Using PET-MAD-S 1.6 as implemented in UPET, we obtain the outward shift of the neighbours, maximum shift of a host atom and defect formation energy of 13 point defects in crystals that contain gallium, shown in the table.

```
crystal,crystal structure,defect,mean outward shift of neighbours (Å),max. shift of a host atom (Å),defect formation energy (eV)
Al4Ga4Sb5As3,Cm,"As-on-Al antisite (site 1 of 4), cell of 32 atoms",0.1,0.109,1.7
Al5Ga2InN8,P-42m,"Ga-on-Al antisite (site 2 of 2), cell of 32 atoms",0.0,0.047,1.9
Al2Ga2PN3,P3m1,"Ga-on-Al antisite (next to 1 N), cell of 32 atoms",0.0,0.026,0.8
Al5GaSb3P3,Cm,"Ga-on-P antisite (next to 2 Al and 2 Ga), cell of 24 atoms",0.0,0.128,2.1
Al2Ga3Sb4As,Imm2,"Ga-on-Al antisite (next to 2 As and 2 Sb), cell of 50 atoms",0.0,0.009,0.2
AlGa2Sb3,Imm2,"Ga-on-Al antisite, cell of 30 atoms",0.0,0.008,0.0
Ti6GaPb,P-6m2,"Ga-on-Ti antisite (site 1 of 2), cell of 24 atoms",0.0,0.147,0.0
ScAlGa3InN6,R3,"N vacancy (next to 3 Ga and 1 In), cell of 23 atoms",0.0,0.269,2.2
GaAlP2,P-4m2,"P-on-Ga antisite, cell of 32 atoms",-0.1,0.087,2.4
GaInAsN,P3m1,"As vacancy (next to 4 In), cell of 31 atoms",-0.2,0.355,0.1
Ga2SbAs,R3m,"Sb vacancy, cell of 51 atoms",-0.3,0.615,2.7
Ga2In4Se5S,–,"Se vacancy (site 4 of 5), sheet, cell of 35 atoms",-0.3,0.422,2.3
GaIn2Sb3,P3m1,"Sb vacancy (next to 4 In), cell of 23 atoms",-0.4,0.564,2.6
```

With 0.615 Å, the Sb vacancy in Ga2SbAs tops the table in maximum shift of a host atom, and the Ga-on-Al antisite in AlGa2Sb3 comes last with 0.008 Å. Crystals with a larger maximum shift of a host atom tend to have a smaller outward shift of the neighbours, although the trend is not strict.

The tendency does not hold for the As-on-Al antisite in Al4Ga4Sb5As3 and the Ga-on-Al antisite in Al2Ga3Sb4As. With a maximum shift of a host atom of 0.109 Å, the As-on-Al antisite in Al4Ga4Sb5As3 exceeds the Ga-on-Al antisite in Al2Ga3Sb4As (0.009 Å) in this respect, but its outward shift of the neighbours of 0.1 Å is larger than that of the Ga-on-Al antisite in Al2Ga3Sb4As, which is 0.0 Å. The N vacancy in ScAlGa3InN6 and the P-on-Ga antisite in GaAlP2 form a further counterexample. Although the N vacancy in ScAlGa3InN6 has the larger maximum shift of a host atom (0.269 Å versus 0.087 Å), it has a larger outward shift of the neighbours, with 0.0 Å against −0.1 Å for the P-on-Ga antisite in GaAlP2. Separating the 8 crystals that contain aluminium from the rest gives mean values of maximum shift of a host atom of 0.085 Å and 0.421 Å, respectively.